### Calculated change in volume per atom and maximum atomic spin moment of vanadium-doped crystals

Calculations with r2SCAN+rVV10 in the unnamed code yield the change in volume per atom and maximum atomic spin moment of the 11 vanadium-doped crystals in the table.

```
crystal,crystal structure,defect,change in volume (%),max. spin moment of an atom (μB)
Sb2S3,Pnma,"V-doped, cell of 40 atoms",-2.550,1.863
BaZrO3,I4/mcm,"V-doped, cell of 40 atoms",-1.976,0.840
IrO2,P4_2/mnm,"V-doped, cell of 24 atoms",-0.790,1.007
CdSiP2,I-42d,"V-doped, cell of 40 atoms",-0.767,2.319
Ta3Au,Pm-3n,"V-doped, cell of 32 atoms",-0.671,1.418
TiZnO3,R3c,"V-doped, cell of 40 atoms",-0.471,0.848
GaP,zinc blende,"V-doped, cell of 54 atoms",0.175,1.738
PbTiO3,P4mm,"V-doped, cell of 40 atoms",0.238,0.745
SiC,zinc blende,"V-doped, cell of 54 atoms",0.647,0.823
HfSiO4,I4_1/amd,"V-doped, cell of 48 atoms",1.279,0.766
Y2Si2O7,C2/m,"V-doped, cell of 33 atoms",1.726,0.774
```

A larger maximum atomic spin moment mostly goes with a smaller change in volume per atom. An exception is V-doped GaP: its maximum atomic spin moment is larger than that of V-doped BaZrO3 (1.738 μB against 0.840 μB), yet its change in volume per atom is larger (0.175 % against −1.976 %). At the extremes of maximum atomic spin moment stand V-doped CdSiP2 with 2.319 μB and V-doped PbTiO3 with 0.745 μB.